For 7 scandium-doped crystals, we calculated the substitution energy and gap between filled and empty levels with r2SCAN in VASP, and the results are listed in the table.

```
crystal     crystal structure                      defect  substitution energy (eV)  gap between filled and empty levels (eV)
Sr3V2O8                  R-3m  Sc-doped, cell of 52 atoms                      1.76                                       0.0
BaH2                     Pnma  Sc-doped, cell of 24 atoms                      1.23                                       0.1
Y2Si2O7                  C2/m  Sc-doped, cell of 33 atoms                      0.46                                       5.5
ZrSiC2                   P3m1  Sc-doped, cell of 32 atoms                      0.95                                       0.0
InSb              zinc blende  Sc-doped, cell of 32 atoms                     −0.67                                       0.4
Mg2InAgTe4              I-42m  Sc-doped, cell of 40 atoms                     −1.70                                       1.8
Ti3Al                P6_3/mmc  Sc-doped, cell of 24 atoms                      0.50                                       0.0
```

In most cases, going to a crystal with a larger gap between filled and empty levels brings a lower substitution energy. The tendency does not hold everywhere. Take Sc-doped BaH2 and Sc-doped Ti3Al: Sc-doped BaH2 has the larger gap between filled and empty levels, 0.1 eV against 0.0 eV, but its substitution energy of 1.23 eV is higher than the 0.50 eV of Sc-doped Ti3Al.

The defects are neutral, and their energies are for atoms exchanged with the pure elements.